Maximum shift of a host atom, outward shift of the neighbours and defect formation energy in a set of fluorine vacancies

Here I have collected maximum shift of a host atom, outward shift of the neighbours and defect formation energy for 8 fluorine vacancies. All values were calculated with SevenNet-0, using SevenNet.

| crystal | crystal structure | defect | max. shift of a host atom (Å) | mean outward shift of neighbours (Å) | defect formation energy (eV) |
|---|---|---|---|---|---|
| CsBe2BO3F2 | R32 | F vacancy, cell of 35 atoms | 0.525 | 0.52 | 4.7 |
| Cu2NF | P-4m2 | F vacancy, cell of 31 atoms | 0.401 | 0.00 | 3.2 |
| LuSc2F9 | Cmmm | F vacancy (site 3 of 4), cell of 23 atoms | 0.367 | 0.09 | 5.7 |
| AlF3 | Cmcm | F vacancy (site 1 of 4), cell of 23 atoms | 0.346 | 0.12 | 6.0 |
| Y3SiF5 | P-62m | F vacancy (3-fold site), cell of 26 atoms | 0.221 | 0.18 | 5.8 |
| Y2PF3 | Cmmm | F vacancy (site 1 of 2), cell of 23 atoms | 0.219 | 0.13 | 5.6 |
| Na4LiF5 | R-3m | F vacancy (site 2 of 3), cell of 29 atoms | 0.140 | 0.13 | 5.4 |
| BaF2 | fluorite | F vacancy, cell of 23 atoms | 0.096 | 0.09 | 5.2 |

Defect formation energy and maximum shift of a host atom do not appear to be connected in any clear way here. The defect formation energy is highest for the F vacancy in AlF3, with 6.0 eV, and lowest for the F vacancy in Cu2NF, with 3.2 eV.

The energies listed are for neutral defects, where atoms are exchanged with the pure elements.